**Computed volume per atom, density of states near the Fermi level and formation energy of crystals that contain nitrogen**

For 9 crystals that contain nitrogen, the volume per atom, density of states near the Fermi level and formation energy listed in the table are results of calculations carried out with SIESTA 5.4.2 at the vdW-DF-cx level. The column of mean atomic masses derives from the formulas and not from the calculations.

```
crystal           volume per atom (Å³)  DOS within 0.2 eV of the Fermi level (states/eV per atom)  formation energy (eV/atom)  mean atomic mass (u)
RbMnCuN2 (P-4m2)                  16.0                                                       0.45                       −0.15                  46.4
TaWN (P3m1)                       12.8                                                       0.58                       −0.59                 126.3
HfW3N4 (C2/m)                     10.5                                                       0.38                       −0.92                  98.3
Hf3AlN2 (Immm)                    14.7                                                       0.30                       −1.10                  98.4
Hf3GaN2 (Immm)                    14.2                                                       0.29                       −1.27                 105.5
Hf3RuN4 (R-3m)                    11.0                                                       0.23                       −1.61                  86.6
TaN (P-62m)                       11.3                                                       0.10                       −1.62                  97.5
Hf3BN2 (Immm)                     12.3                                                       0.23                       −1.73                  95.7
Hf2NbN3 (Immm)                    11.3                                                       0.31                       −1.93                  82.0
```

Hf2NbN3 has the lowest formation energy in the table, −1.93 eV/atom, whereas that of RbMnCuN2, −0.15 eV/atom, is the highest. On the whole, the formation energy and the density of states near the Fermi level rise together: where the formation energy is higher, the density of states near the Fermi level is usually higher too. One pair that goes against it is Hf3RuN4 and Hf2NbN3. Although Hf3RuN4 has the higher formation energy, −1.61 eV/atom compared with −1.93 eV/atom, its density of states near the Fermi level of 0.23 states/eV per atom is lower than the 0.31 states/eV per atom of Hf2NbN3. A mean formation energy of −1.43 eV/atom is found for the 6 crystals that contain hafnium, whereas the others reach an average of −0.79 eV/atom. No monotonic trend in the formation energy appears along Hf3BN2 −1.73 eV/atom, Hf3AlN2 −1.10 eV/atom, Hf3GaN2 −1.27 eV/atom, a series in which only one element moves down its group.